For 11 crystals of three elements I computed Fermi velocity and net spin moment per atom at the AM05 level in SIESTA. The table gives the values. The crystal structures were relaxed beforehand with PBE.

| crystal | mean Fermi velocity (×10⁵ m/s) | net moment per atom (μB) |
|---|---|---|
| Al2CoCu (P4/mmm) | 4.519 | 0.1 |
| VNiSi (half-Heusler) | 1.300 | 0.3 |
| VPtSi (half-Heusler) | 1.474 | 0.3 |
| NbCrC2 (R-3m) | 3.296 | 0.4 |
| MnFe2Ge (Heusler) | 1.397 | 0.8 |
| MnGaCo2 (Heusler) | 1.872 | 1.0 |
| MnRh2Ge (Heusler) | 3.677 | 1.2 |
| MnCo2Ge (Heusler) | 4.886 | 1.2 |
| FeCoPd2 (I-4m2) | 2.543 | 1.4 |
| FeCoPd (I4mm) | 2.815 | 1.6 |
| Fe2NiRu (P4/mmm) | 1.779 | 1.7 |

Of all the crystals, Fe2NiRu has the largest net spin moment per atom, at 1.7 μB, and Al2CoCu has the smallest, at 0.1 μB. Comparing the net spin moment per atom with the Fermi velocity, I find no consistent pattern.